I ran PBEsol calculations in the unnamed plane-wave code for 19 crystals of space group Cm that contain phosphorus, and the table collects the resulting density, band gap and estimated Vickers hardness.

| crystal | density (g/cm³) | band gap (eV) | estimated Vickers hardness (GPa) |
|---|---|---|---|
| B2PN | 3.243 | 1.8 | 33.0 |
| B3SbAsP | 5.105 | 0.6 | 18.1 |
| GaBP2 | 3.862 | 0.8 | 13.0 |
| AlGa3P2N2 | 4.444 | 0.3 | 10.1 |
| AlGa5As2P4 | 4.286 | 1.3 | 7.3 |
| AlGa5As3P3 | 4.484 | 1.0 | 7.1 |
| Ga6SbAsP4 | 4.703 | 0.7 | 7.0 |
| Al3Ga5As4P4 | 4.127 | 1.2 | 6.9 |
| Al2GaAsP2 | 3.414 | 1.3 | 6.9 |
| Ga3InP4 | 4.351 | 1.0 | 6.8 |
| AlGa2In2P5 | 4.130 | 1.3 | 6.3 |
| Al5Ga3As4P4 | 3.621 | 0.4 | 6.2 |
| Al2InAsP2 | 3.721 | 1.4 | 5.9 |
| AlGaIn2As3P | 4.906 | 0.4 | 5.2 |
| AlIn2As2P | 4.786 | 0.6 | 4.9 |
| Al3In3SbAs4P | 4.700 | 0.6 | 4.7 |
| In4AsP3 | 4.997 | 0.3 | 4.7 |
| Al4In2Sb4AsP | 4.560 | 0.0 | 4.0 |
| In6SbAs4P | 5.504 | 0.0 | 3.8 |

Looking at the density, the range runs from 3.243 g/cm³ for B2PN up to 5.504 g/cm³ for In6SbAs4P. Crystals with a larger band gap tend to have a lower density, though this is a tendency rather than a strict rule. The trend does not hold everywhere. AlGa5As3P3 has a larger band gap than Al5Ga3As4P4 (1.0 eV vs. 0.4 eV), and still its density (4.484 g/cm³) is higher than that of Al5Ga3As4P4 (3.621 g/cm³). Among the crystals, 5 contain antimony. Their average density is 4.914 g/cm³, against 4.169 g/cm³ for the rest of the table.